Listed here are 15 crystals that contain sulfur with their band gaps, calculated at the revTPSS level using VASP. The geometry of each crystal comes from a prior relaxation with r2SCAN+rVV10. The mean atomic mass is fixed by the formula of each crystal and is therefore not a calculated result. Such calculations cannot establish that all of these crystals can be made. Some of them have only been described on paper.

| crystal | band gap (eV) | mean atomic mass (u) |
|---|---|---|
| Pb4TeSeS2 (Pm) | 0.451 | 137.4 |
| Pb2SeS (P4/nmm) | 0.319 | 131.4 |
| PtWSe2S2 (C2/m) | 0.000 | 100.2 |
| Mo4Te4Se3S (Pm) | 0.392 | 96.9 |
| Mo4Te4Se3S (Cm) | 0.562 | 96.9 |
| Cd4TeSeS2 (P4mm) | 0.000 | 90.0 |
| PtSnSe2S2 (C2/m) | 0.457 | 89.3 |
| WS2 (Pa-3) | 0.000 | 82.7 |
| Ge4TeSeS2 (Pm) | 0.701 | 70.2 |
| GaGe2BiS5 (P3m1) | 0.000 | 64.9 |
| Ge2SeS (Pmn2_1) | 1.008 | 64.1 |
| GeSb2S4 (I-4m2) | 0.000 | 63.5 |
| GeSb2S4 (R-3m) | 0.000 | 63.5 |
| InGe2SbS5 (R3m) | 0.000 | 60.2 |
| ScGe2SbS5 (P3m1) | 0.795 | 52.5 |

Pb4TeSeS2 and PtSnSe2S2 have nearly the same band gap (0.451 eV and 0.457 eV), yet their mean atomic masses differ clearly: 137.4 u against 89.3 u. Across this set, the band gap gives no reliable indication of the mean atomic mass. Of the crystals in the table, 9 contain selenium. Their mean band gap is 0.432 eV, compared with 0.133 eV for the remaining ones.